Table of surface energy and mean nearest-neighbour distance for films with (001) faces

This table summarises the surface energy and mean nearest-neighbour distance of 8 films with (001) faces. Each value comes from a SevenNet-l3i5 calculation run in SevenNet.

```json
[
  {"crystal": "Ti2NbWO8(001)", "crystal structure": "Immm", "film": "10.2 Å", "surface energy (J/m²)": 0.6, "mean nearest-neighbour distance (Å)": 1.9307},
  {"crystal": "CoNiB2(001)", "crystal structure": "P2_1/m", "film": "16.0 Å", "surface energy (J/m²)": 2.0, "mean nearest-neighbour distance (Å)": 1.9519},
  {"crystal": "Hf2N2O(001)", "crystal structure": "C2/c", "film": "7.2 Å", "surface energy (J/m²)": 1.3, "mean nearest-neighbour distance (Å)": 2.0511},
  {"crystal": "HfN(001)", "crystal structure": "rock salt", "film": "9.1 Å", "surface energy (J/m²)": 1.3, "mean nearest-neighbour distance (Å)": 2.1892},
  {"crystal": "FeCo(001)", "crystal structure": "Imma", "film": "7.9 Å", "surface energy (J/m²)": 2.6, "mean nearest-neighbour distance (Å)": 2.3791},
  {"crystal": "Ni2Mo(001)", "crystal structure": "Immm", "film": "11.4 Å", "surface energy (J/m²)": 2.6, "mean nearest-neighbour distance (Å)": 2.5258},
  {"crystal": "RuSbTe(001)", "crystal structure": "P2_1/c", "film": "12.1 Å", "surface energy (J/m²)": 0.7, "mean nearest-neighbour distance (Å)": 2.6024},
  {"crystal": "K3BrCl2(001)", "crystal structure": "Immm", "film": "13.8 Å", "surface energy (J/m²)": 0.3, "mean nearest-neighbour distance (Å)": 3.1655}
]
```

The largest mean nearest-neighbour distance in the table belongs to K3BrCl2(001), at 3.1655 Å, and the smallest to Ti2NbWO8(001), at 1.9307 Å. The surface energy does not appear to follow the mean nearest-neighbour distance in any consistent way here.